Computed density and mean nearest-neighbour distance across crystals of space group P-3m1 that contain oxygen

This table collects 12 crystals of space group P-3m1 that contain oxygen. Their density and mean nearest-neighbour distance were calculated with SevenNet 0.13.0 at the SevenNet-0 level.

```
crystal	density (g/cm³)	mean nearest-neighbour distance (Å)
HfTiO4	2.9	1.8530
KAlMo2O8	3.2	1.8945
HfGeO4	3.4	1.8155
Na2GaCoO4	4.7	2.1229
NaLiNi4O6	5.2	2.0645
Sr3Sc2HfO9	5.3	2.2296
BaSr2Ti3O9	5.3	2.1450
BaSr2Zr3O9	5.4	2.2632
Ce2SO2	6.3	2.4834
V2Tl4O7	6.6	2.0287
BaSr2Hf3O9	7.6	2.2401
ZrHf2O6	9.1	2.1957
```

There is a general trend in the table for the mean nearest-neighbour distance to be larger where the density is higher. An example that goes the other way: the density of V2Tl4O7 (6.6 g/cm³) is higher than that of Sr3Sc2HfO9 (5.3 g/cm³), and still V2Tl4O7 has a smaller mean nearest-neighbour distance, 2.0287 Å compared with 2.2296 Å.

Whether every crystal here can be made is beyond what these calculations show. Some exist only as computed structures.